Below are the gap between filled and empty levels, distance to the site's neighbours and change in volume per atom for 9 tellurium-doped crystals, calculated with PBE+D3(BJ) as implemented in GPAW 26.7.0.

```
crystal    crystal structure                                                                defect  gap between filled and empty levels (eV)  mean distance to neighbours (Å)  change in volume (%)
Bi4Se3                  R-3m  Te-doped, +0.8% biaxial strain in the (0001) plane, cell of 28 atoms                                      0.10                             3.17                   0.8
ZrHfSe2S2              P-3m1                                            Te-doped, cell of 24 atoms                                      0.13                             2.87                   2.7
CdHgBr4                P-4m2  Te-doped, +0.75% biaxial strain in the (001) plane, cell of 24 atoms                                      0.27                             2.71                   0.3
GaSBr                   Pmmn                                            Te-doped, cell of 24 atoms                                      0.32                             2.67                  -0.3
Sn2SeS3                 P3m1                                            Te-doped, cell of 24 atoms                                      0.53                             2.86                   2.5
MoSeS                  P-3m1                                            Te-doped, cell of 24 atoms                                      0.64                             2.69                   2.7
Mo2SeS3                 Pmm2                                            Te-doped, cell of 24 atoms                                      0.70                             2.68                   1.7
WS2                 P6_3/mmc                                            Te-doped, cell of 24 atoms                                      0.80                             2.70                   2.9
Ga2SeS                  P3m1                                            Te-doped, cell of 32 atoms                                      1.03                             2.63                   2.7
```

Crystals with a larger distance to the site's neighbours tend to have a smaller gap between filled and empty levels, though the trend is not strict. One pair that goes against the trend is Te-doped WS2 and Te-doped GaSBr. The distance to the site's neighbours is 2.70 Å for Te-doped WS2 and 2.67 Å for Te-doped GaSBr, while the gap between filled and empty levels is 0.80 eV and 0.32 eV, so the gap between filled and empty levels of Te-doped WS2 is larger despite its larger distance to the site's neighbours.